## Films that contain tungsten: calculated mean nearest-neighbour distance and work function

Calculated values of the mean nearest-neighbour distance and work function are reported here for 8 films that contain tungsten. All calculations were carried out in GPAW at the PBE level.

| crystal | crystal structure | film | mean nearest-neighbour distance (Å) | work function (eV) |
|---|---|---|---|---|
| VWO4(010) | Cmmm | 6.9 Å | 1.94 | 5.2 |
| WSiAs(001) | – | 8 Å, As at the surface | 2.65 | 4.9 |
| NbW(010) | Cmme | 9.2 Å | 2.74 | 4.6 |
| Ta3W2C5(11-20) | – | 8 Å, W at the surface | 2.13 | 4.6 |
| W2MoSi6(100) | C2/m | 3.9 Å | 2.52 | 4.5 |
| W2Mo3(001) | – | 8 Å, W at the surface | 2.66 | 4.2 |
| WMoC(11-20) | R3m | 4.5 Å | 2.02 | 4.0 |
| HfWO4(100) | I-4m2 | 8.1 Å | 1.96 | 3.5 |

For NbW(010) a mean nearest-neighbour distance of 2.74 Å was obtained, the largest in the set, and for VWO4(010) one of 1.94 Å, the smallest. No clear relation between the mean nearest-neighbour distance and the work function is seen in this table.